### Calculated mean nearest-neighbour distance and maximum atomic spin moment for single layers

Listed below are 6 single layers with their mean nearest-neighbour distance and maximum atomic spin moment. All values were calculated with PBE+D3(BJ) in GPAW 26.7.0.

| crystal | mean nearest-neighbour distance (Å) | max. spin moment of an atom (μB) |
|---|---|---|
| ScVTe10 | 2.8244 | 1.03 |
| CuCl2 | 2.2927 | 0.51 |
| Fe2PBr | 2.3702 | 2.33 |
| Fe2TeSe | 2.4390 | 1.80 |
| Ga2NiS4 | 2.2878 | 1.28 |
| NiCl2 | 2.3885 | 1.48 |

The mean nearest-neighbour distance is largest for ScVTe10 (2.8244 Å) and smallest for Ga2NiS4 (2.2878 Å). In this table, the maximum atomic spin moment does not follow the mean nearest-neighbour distance in any clear way.